**Table of formation energy and density of states near the Fermi level for crystals that contain tungsten**

Scope: 10 crystals that contain tungsten. Quantities: formation energy and density of states near the Fermi level. Method: PBEsol, run in ABINIT. Unlike the other columns, the mean atomic mass is fixed by the formula alone.

```json
[
  {"crystal": "Ti2TaW", "structure": "F-43m", "mean atomic mass (u)": 115, "formation energy (eV/atom)": 0.0039, "DOS within 0.2 eV of the Fermi level (states/eV per atom)": 1.722},
  {"crystal": "Re2W", "structure": "Fmmm", "mean atomic mass (u)": 185, "formation energy (eV/atom)": 0.2030, "DOS within 0.2 eV of the Fermi level (states/eV per atom)": 0.928},
  {"crystal": "WMo", "structure": "R-3m", "mean atomic mass (u)": 140, "formation energy (eV/atom)": 0.3995, "DOS within 0.2 eV of the Fermi level (states/eV per atom)": 0.762},
  {"crystal": "Nb3W5", "structure": "Im-3m", "mean atomic mass (u)": 150, "formation energy (eV/atom)": -0.0622, "DOS within 0.2 eV of the Fermi level (states/eV per atom)": 0.443},
  {"crystal": "Ta2WC3", "structure": "P-3m1", "mean atomic mass (u)": 97, "formation energy (eV/atom)": -0.3814, "DOS within 0.2 eV of the Fermi level (states/eV per atom)": 0.368},
  {"crystal": "ZrTaWC3", "structure": "P3m1", "mean atomic mass (u)": 82, "formation energy (eV/atom)": -0.5372, "DOS within 0.2 eV of the Fermi level (states/eV per atom)": 0.342},
  {"crystal": "HfTaWC3", "structure": "P3m1", "mean atomic mass (u)": 97, "formation energy (eV/atom)": -0.5584, "DOS within 0.2 eV of the Fermi level (states/eV per atom)": 0.340},
  {"crystal": "GaWP", "structure": "C2", "mean atomic mass (u)": 95, "formation energy (eV/atom)": -0.1140, "DOS within 0.2 eV of the Fermi level (states/eV per atom)": 0.266},
  {"crystal": "W2P3", "structure": "P-6m2", "mean atomic mass (u)": 92, "formation energy (eV/atom)": -0.4462, "DOS within 0.2 eV of the Fermi level (states/eV per atom)": 0.243},
  {"crystal": "TiWN2", "structure": "P-6m2", "mean atomic mass (u)": 65, "formation energy (eV/atom)": -1.2367, "DOS within 0.2 eV of the Fermi level (states/eV per atom)": 0.224}
]
```

The formation energy is highest for WMo, at 0.3995 eV/atom, and lowest for TiWN2, at -1.2367 eV/atom. Crystals with a higher mean atomic mass mostly have a higher formation energy as well. HfTaWC3 departs from the tendency relative to W2P3: a higher mean atomic mass (97 u against 92 u) with a lower formation energy (-0.5584 eV/atom against -0.4462 eV/atom).